### Density of states near the Fermi level and maximum atomic spin moment in crystals that contain nickel, calculated values

The table lists 13 crystals that contain nickel. For each crystal it gives the density of states near the Fermi level and maximum atomic spin moment. All values were calculated with PBE in GPAW. Before these calculations, the structures had been relaxed with PBEsol.

<table>
<tr><th>crystal</th><th>structure</th><th>DOS within 0.2 eV of the Fermi level (states/eV per atom)</th><th>max. spin moment of an atom (μB)</th></tr>
<tr><td>CeGa2Ni2</td><td>I4/mmm</td><td>1.61</td><td>0.33</td></tr>
<tr><td>Ni2Au</td><td>Immm</td><td>1.57</td><td>0.52</td></tr>
<tr><td>CoNiPtRu</td><td>Pmm2</td><td>1.23</td><td>1.13</td></tr>
<tr><td>AlCoNiIr</td><td>Pmmm</td><td>1.21</td><td>1.08</td></tr>
<tr><td>Fe3Co2Ni</td><td>P-3m1</td><td>1.19</td><td>2.68</td></tr>
<tr><td>NiCu</td><td>P-3m1</td><td>1.11</td><td>0.46</td></tr>
<tr><td>FeNi</td><td>I4_1/amd</td><td>0.99</td><td>2.57</td></tr>
<tr><td>Hf5Co4Ni</td><td>P4/mmm</td><td>0.88</td><td>0.77</td></tr>
<tr><td>FeNi3</td><td>Pmmn</td><td>0.85</td><td>2.71</td></tr>
<tr><td>Fe3NiPt</td><td>P4mm</td><td>0.83</td><td>2.81</td></tr>
<tr><td>Fe2Ni3Pt3</td><td>Pmmm</td><td>0.82</td><td>3.02</td></tr>
<tr><td>CrNiTe2</td><td>P-3m1</td><td>0.63</td><td>2.65</td></tr>
<tr><td>CrNiAs</td><td>P-62m</td><td>0.53</td><td>2.58</td></tr>
</table>

Crystals with a larger maximum atomic spin moment mostly have a lower density of states near the Fermi level. This is a tendency, not a strict rule. An exception: CoNiPtRu has a maximum atomic spin moment of 1.13 μB, above the 0.46 μB of NiCu. Its density of states near the Fermi level, 1.23 states/eV per atom, is higher than the 1.11 states/eV per atom of NiCu. The density of states near the Fermi level ranges from 0.53 states/eV per atom to 1.61 states/eV per atom. The low end is CrNiAs. The high end is CeGa2Ni2.